The table below collects the lattice parameter c, formation energy and density of 6 crystals of space group P-42_1m that contain oxygen, all of which were calculated with PBE in SIESTA 5.4.2.

| crystal | c (Å) | formation energy (eV/atom) | density (g/cm³) |
|---|---|---|---|
| HfTiO4 | 6.22 | -3.3030 | 6.9 |
| NbWO4 | 5.72 | -2.2517 | 8.0 |
| WMoO4 | 5.56 | -1.9647 | 8.4 |
| RuWO4 | 5.78 | -1.6351 | 8.7 |
| TaWO4 | 5.71 | -2.2745 | 10.1 |
| IrWO4 | 6.38 | -1.3470 | 10.7 |

The density and the formation energy broadly move together in this set, so that crystals with a higher density mostly show a higher formation energy as well. The comparison between TaWO4 and WMoO4 does not fit this picture. The density of TaWO4 is 10.1 g/cm³, higher than the 8.4 g/cm³ of WMoO4, but the formation energy of TaWO4 is lower, at -2.2745 eV/atom compared with -1.9647 eV/atom. The highest density in the table is found for IrWO4, namely 10.7 g/cm³, and the lowest for HfTiO4, namely 6.9 g/cm³.